For 11 crystals that contain oxygen we calculated the band gaps with r2SCAN, using VASP. The results are collected in the table below. All calculations were carried out on structures relaxed beforehand with PBE. The mean atomic mass given in the table is derived from the composition alone and is not a result of the calculations.

| crystal | band gap (eV) | mean atomic mass (u) |
|---|---|---|
| CaCu2O2 (I4_1/amd) | 1.83 | 39.8 |
| ZrTiNi2O6 (R3) | 2.34 | 35.2 |
| Ga2CO (P3m1) | 0.00 | 41.9 |
| SiGe3O8 (Pmmm) | 2.55 | 31.2 |
| LaBO3 (P2_1/m) | 4.70 | 39.5 |
| Si6GeSnO16 (Fmmm) | 4.10 | 25.7 |
| MgO (rock salt) | 5.31 | 20.2 |
| TiNbIr2O8 (Cmmm) | 0.00 | 54.4 |
| NaW3O9 (P6/mmm) | 0.00 | 55.3 |
| LiO (P6_3/mmc) | 2.66 | 11.5 |
| MgSO (R3) | 2.47 | 24.1 |

With mean atomic masses of 39.8 u and 39.5 u, CaCu2O2 and LaBO3 are nearly matched, but the band gap of CaCu2O2 is 1.83 eV and that of LaBO3 is 4.70 eV. Broadly speaking, the mean atomic mass and the band gap move in opposite directions: where the former is higher, the latter is usually smaller. The comparison of LaBO3 with MgSO runs counter to this trend. Although LaBO3 has the higher mean atomic mass of the two (39.5 u against 24.1 u), its band gap is larger (4.70 eV against 2.47 eV). Whether all of these crystals can be prepared is not something the present calculations can decide, and several exist only on paper.